The formation energy, Debye temperature and longitudinal speed of sound given here for 15 crystals of space group Pmmm were obtained by calculation, using MACE-MPA-0 as implemented in MACE 0.3.16.

| crystal | formation energy (eV/atom) | elastic Debye temperature (K) | longitudinal speed of sound (km/s) |
|---|---|---|---|
| Ti3NbN4 | −1.576 | 742.3 | 8.571 |
| TiAl2Mo | −0.321 | 417.2 | 6.783 |
| BaSrTiSnO6 | −2.784 | 532.0 | 6.642 |
| MnFeNiCu | 0.058 | 446.9 | 5.612 |
| NiPd3Si8 | −0.215 | 256.6 | 5.520 |
| TiCoCuPt | −0.466 | 401.1 | 5.339 |
| MnFeNiPd | −0.042 | 407.6 | 5.336 |
| ScVGa2 | −0.315 | 376.9 | 5.131 |
| ScZrGa2 | −0.560 | 356.4 | 5.085 |
| FeCoPdPt | −0.105 | 377.6 | 5.064 |
| CoPt3Si8 | −0.425 | 262.4 | 4.933 |
| ReW6Mo | 0.137 | 299.0 | 4.895 |
| ZrHfSiGe | −0.518 | 279.3 | 4.809 |
| Ca3GeSe4 | −1.560 | 311.4 | 4.761 |
| NiCuPdSn | −0.234 | 320.6 | 4.585 |

Looking at the Debye temperature and the longitudinal speed of sound side by side, the two tend to rise together. Compare FeCoPdPt with NiPd3Si8. Although FeCoPdPt has the higher Debye temperature (377.6 K, against 256.6 K for NiPd3Si8), its longitudinal speed of sound of 5.064 km/s is lower than the 5.520 km/s of NiPd3Si8.